This table contains calculated values of minimum direct gap and volume per atom for 16 crystals that contain sulfur. All calculations were done in the unnamed code using r2SCAN+rVV10.

```
crystal      structure  minimum direct gap (eV)  volume per atom (Å³)
MoSeS             P3m1                      0.8                 19.32
ZnS           wurtzite                      2.8                 19.36
TiS2              R-3m                      0.6                 21.16
Hf3TiS8          P-3m1                      0.7                 21.63
ZnIn2S4         P6_3mc                      0.5                 22.72
ZnPbS2          P6_3mc                      2.1                 23.69
SnS               Cmcm                      0.9                 23.86
ZrSeS             P3m1                      1.0                 24.24
ZrSeS             C2/m                      1.0                 24.31
Ga8Te2Se3S3       P3m1                      1.0                 24.76
CdS           wurtzite                      1.6                 25.04
ZrS2              R-3m                      1.8                 25.05
CS2             rutile                      3.1                 26.41
Pb3SeS2           Immm                      0.6                 27.12
Pb4Se3S           Pmmm                      0.5                 28.27
Pb4TeSeS2           Pm                      0.6                 29.64
```

For ZnPbS2 and SnS, the volume per atom is nearly the same (23.69 Å³, 23.86 Å³), whereas the minimum direct gap is 2.1 eV for ZnPbS2 and 0.9 eV for SnS. A clear trend of the minimum direct gap with the volume per atom is not found for these crystals. Averaged over the 7 crystals that contain selenium, the minimum direct gap is 0.8 eV, compared with 1.6 eV for the remaining crystals.